The table below lists the volume per atom and formation energy of 13 crystals that contain tin, all calculated with r2SCAN in VASP 6.6.1. Calculations of this kind do not show whether all of these crystals can actually be made, and some of them exist only on paper.

```
crystal       structure  volume per atom (Å³)  formation energy (eV/atom)
Zn2SnO4            Pbam                 11.61                      −1.729
Cu3Au3Sn2          Amm2                 17.04                       0.027
Ta6InSn            Pm-3                 18.64                       0.006
Cu2ZnSnS4          Ama2                 19.98                      −0.491
Zn3CuSiSn3P8         C2                 21.22                      −0.227
CdCu2SnSe2S2         Pc                 22.83                      −0.490
SnS            P4_2/mmc                 26.34                      −0.131
MgSnAsP             R3m                 26.41                      −0.376
Sn2Pb3Se2S3        C2/m                 26.97                      −0.557
Ca2SnPCl3        P4/mmm                 27.02                      −1.711
AuPdSn4Bi4       P222_1                 27.03                      −0.013
Ca2Sn              Pnma                 32.12                      −0.764
SiSn3              Fmm2                 32.84                       0.183
```

The values give no clear sign that the volume per atom depends on the formation energy here. The 3 crystals that contain zinc have a mean volume per atom of 17.60 Å³, while the remaining ones average 25.72 Å³. At one end of the range stands SiSn3, whose volume per atom of 32.84 Å³ is the largest in the table, and at the other end Zn2SnO4, with 11.61 Å³. Zn2SnO4 and Ca2SnPCl3 nearly match in formation energy, at −1.729 eV/atom and −1.711 eV/atom, but not in volume per atom, where they give 11.61 Å³ and 27.02 Å³.